Exercise on crystals of space group I-4: mean nearest-neighbour distance, band gap and formation energy

For this exercise we calculated the mean nearest-neighbour distance, band gap and formation energy of 12 crystals of space group I-4 with LDA, using Quantum ESPRESSO 7.5, and collected the results in the table. Mind that the mean atomic mass was not calculated in the same sense as the other columns: it is fixed by the chemical formula.

```
crystal     mean nearest-neighbour distance (Å)  band gap (eV)  formation energy (eV/atom)  mean atomic mass (u)
Zr2HfTiO8                                  1.96           3.41                      -3.763                    45
ZrHfTiGeO8                                 1.91           2.32                      -3.263                    43
HfTiGe2O8                                  1.82           2.71                      -2.826                    42
SrCaTiPtO6                                 2.03           1.02                      -2.733                    47
HfSi5N8                                    1.74           3.44                      -1.411                    31
Si5GeN8                                    1.74           3.70                      -1.260                    23
ZnAlCdAgS4                                 2.31           1.48                      -0.810                    55
LiAgB2S4                                   2.05           1.77                      -0.659                    33
AlInHgSe4                                  2.45           0.81                      -0.543                    94
Mg2SiGeAs4                                 2.41           1.06                      -0.272                    56
AlInAg2Te4                                 2.66           0.54                      -0.233                   108
In5As4P                                    2.57           0.00                      -0.205                    90
```

In most cases, the crystal with the larger mean nearest-neighbour distance has the smaller band gap. The tendency does not hold for ZnAlCdAgS4 and SrCaTiPtO6. The mean nearest-neighbour distance of ZnAlCdAgS4 is larger, 2.31 Å against 2.03 Å, but its band gap, 1.48 eV, is larger than that of SrCaTiPtO6, 1.02 eV.

Calculated with LDA, band gaps are usually smaller than the measured ones.